# Density, band gap and volume per atom calculated for crystals that contain oxygen

We report here the density, band gap and volume per atom of 13 crystals that contain oxygen, as calculated at the r2SCAN level in VASP. The mean atomic mass is not a calculated quantity but follows directly from the chemical formula.

```
crystal      structure  mean atomic mass (u)  density (g/cm³)  band gap (eV)  volume per atom (Å³)
Y2Te2O           P-6m2                  89.8            5.364            0.9                27.798
TaClO2          P4/mmm                  62.1            5.570            1.6                18.514
Ba2PbBiO6         C2/m                  78.7            8.047            0.0                16.236
RbKAl2Ge2O8         P3                  32.3            3.387            4.5                15.820
KSn2BiO6        P4/mmm                  58.1            7.248            2.4                13.323
CaSn2PbO6        Fm-3m                  58.1            7.239            2.4                13.320
NaHfNbPbO6       F-43m                  59.8            7.526            3.1                13.186
KLaNb2O6         I-42m                  46.0            5.872            0.0                13.003
ScTaO4            Cmmm                  48.3            6.715            3.0                11.949
BaHfTi2O6       P4/mmm                  50.8            7.114            0.0                11.847
MnFe2O4         spinel                  32.9            5.069            0.0                10.792
Zn4SiSnO8        F-43m                  38.3            5.955            2.0                10.682
TiSiO4           I-4m2                  23.3            3.851            2.4                10.058
```

A larger volume per atom is, on the whole, accompanied by a higher mean atomic mass. RbKAl2Ge2O8 and BaHfTi2O6 depart from this pattern: with 15.820 Å³ against 11.847 Å³, RbKAl2Ge2O8 has the larger volume per atom, yet its mean atomic mass of 32.3 u is lower than the 50.8 u found for BaHfTi2O6. At 27.798 Å³, the volume per atom of Y2Te2O is the largest in the set. The smallest value, 10.058 Å³, belongs to TiSiO4.